Computed shortest interatomic distance and volume per atom of crystals that contain germanium

We calculate the shortest interatomic distance and volume per atom of 13 crystals that contain germanium with r2SCAN, using the unnamed plane-wave code, and collect the results below.

```
crystal       structure  shortest distance (Å)  volume per atom (Å³)
GeO2             rutile                  1.877                   9.3
Ni3Ge        Cu3Au type                  2.499                  11.0
Ni2Ge          P6_3/mmc                  2.298                  11.5
V3Ge              Pm-3n                  2.369                  13.3
FeGe             P6/mmm                  2.495                  14.8
FeGe          rock salt                  2.511                  15.8
WGe           rock salt                  2.562                  16.8
PdGe          rock salt                  2.583                  17.2
TaGe2          fluorite                  2.699                  20.2
Mg2Ge      antifluorite                  2.757                  21.5
CdGeAs2    chalcopyrite                  2.446                  25.3
GeTe                R3m                  2.815                  28.0
Ge2Sb2Te5         P-3m1                  2.981                  30.9
```

Ge2Sb2Te5 tops the table in shortest interatomic distance with 2.981 Å. GeO2 sits at the bottom with 1.877 Å. The volume per atom and the shortest interatomic distance mostly increase together across the table. One exception is CdGeAs2 compared with WGe. Its volume per atom is larger (25.3 Å³ against 16.8 Å³), while its shortest interatomic distance is smaller (2.446 Å against 2.562 Å).